**Computed minimum direct gaps across crystals that contain bismuth**

None of the values below were measured. The minimum direct gaps of these 7 crystals that contain bismuth were calculated with revPBE+D3 in GPAW 26.7.0. These values rest on structures that had already been relaxed with a different method, PBE+D3(BJ). No calculation was needed for the mean atomic mass, which the formula determines.

```
crystal,structure,minimum direct gap (eV),mean atomic mass (u)
Bi3SbTe6,Pm,0.257,151.4
BiSbTe2Se,R3m,0.271,133.0
CuBiP2Se6,P-31c,0.530,80.8
CuBiAsCl,P3m1,0.796,95.7
CuBiSbCl,P3m1,0.808,107.4
CuBiPCl,P3m1,1.133,84.7
BiSbI6,R3,2.184,136.5
```

No clear pattern links mean atomic mass and minimum direct gap among these crystals. Looking at minimum direct gap alone, BiSbI6 leads with 2.184 eV, and Bi3SbTe6 trails with 0.257 eV.